The following table summarizes the band gaps of 10 crystals of space group Fm-3m, as calculated with FLEUR MaX-R8.1 at the WC level. The atomic positions and cell parameters had been optimized with PBEsol before these calculations were performed. The values of the mean atomic mass follow from the formula of each crystal and are not computed quantities.

```
crystal    mean atomic mass (u)  band gap (eV)
CrHg6                     179.4          0.000
Ta3Fe                     149.7          0.000
YSn3                      111.3          0.000
Sr2HfSnO6                  56.8          4.005
K2PtCl6                    54.0          1.714
Ba2RuH6                    42.4          1.779
Rb2KAlF6                   35.1          6.663
Sr2RuH6                    31.4          2.139
Ca2RuH6                    20.8          2.386
Mg2RuH6                    17.3          2.994
```

A higher mean atomic mass is generally accompanied by a smaller band gap, although the trend is not strict. A deviation is observed for Sr2HfSnO6 compared with Sr2RuH6. Its mean atomic mass is higher (56.8 u against 31.4 u), but its band gap (4.005 eV) is larger than that of Sr2RuH6 (2.139 eV).

The trend is not followed by Rb2KAlF6 and Ca2RuH6 either. With 35.1 u, Rb2KAlF6 has the higher mean atomic mass of the two (compared with 20.8 u for Ca2RuH6), but its band gap of 6.663 eV is larger than that of Ca2RuH6, 2.386 eV. A steady decrease of the band gap is observed down the group in the series Mg2RuH6 2.994 eV, Ca2RuH6 2.386 eV, Sr2RuH6 2.139 eV, Ba2RuH6 1.779 eV.

The band gaps obtained with WC are usually underestimated relative to measurement.